I run SCAN calculations in VASP for 7 crystals of space group Pmn2_1, and the table shows the resulting effective hole mass and band gap. Before these calculations, PBEsol serves to relax the crystal structures. The mean atomic mass is not a calculated result. It follows from the formula alone.

\begin{tabular}{lrrr}
\hline
crystal & mean atomic mass (u) & hole mass (mₑ) & band gap (eV) \\
\hline
InAlSb2 & 96.3 & 0.1 & 0.630 \\
AlInP2 & 50.9 & 0.3 & 1.861 \\
Li3AsO4 & 20.0 & 2.9 & 4.730 \\
AlInAs2 & 72.9 & 0.2 & 1.000 \\
MoSnO5 & 42.1 & 3.0 & 0.922 \\
GaInSeS & 73.9 & 0.4 & 1.233 \\
InAlN2 & 42.5 & 0.5 & 1.448 \\
\hline
\end{tabular}

I see a tendency for the mean atomic mass to be lower in crystals whose effective hole mass is larger. Against this tendency, MoSnO5 has a larger effective hole mass than Li3AsO4 (3.0 mₑ against 2.9 mₑ) and yet a higher mean atomic mass (42.1 u against 20.0 u). MoSnO5 has the largest effective hole mass in the table, 3.0 mₑ, and InAlSb2 the smallest, 0.1 mₑ.